## Electron affinity, ionisation energy, mean nearest-neighbour distance and band gap for films with (001) faces

I computed electron affinity, ionisation energy, mean nearest-neighbour distance and band gap for 8 films with (001) faces with r2SCAN, using VASP. The results are in the table.

```
crystal      crystal structure                   film  electron affinity (eV)  ionisation energy (eV)  mean nearest-neighbour distance (Å)  band gap (eV)
KI(001)                      –  8 Å, K at the surface                     1.5                   5.934                                 3.44          4.458
MgSe(001)            rock salt                 16.3 Å                     3.0                   5.527                                 2.69          2.522
CdCl2(001)                Pnnm                  9.7 Å                     4.6                   7.662                                 2.55          3.065
PtSnSe(001)              P2_13                 12.7 Å                     4.6                   5.202                                 2.53          0.571
PbF2(001)                 Pnma                 15.3 Å                     1.7                   6.550                                 2.40          4.881
BiS2(001)                 C2/m                  4.4 Å                     3.9                   5.746                                 2.38          1.817
HfSnO4(001)             P2_1/c                  8.0 Å                     3.9                   6.845                                 2.00          2.971
CaSO4(001)                Cmcm                  3.5 Å                     1.5                   7.163                                 1.63          5.629
```

The ionisation energy is highest for CdCl2(001), with 7.662 eV, and lowest for PtSnSe(001), with 5.202 eV. The ionisation energy and the band gap tend to rise together in this table. CdCl2(001) and PbF2(001) go against this. CdCl2(001) has the higher ionisation energy (7.662 eV against 6.550 eV), yet its band gap is smaller: 3.065 eV against 4.881 eV.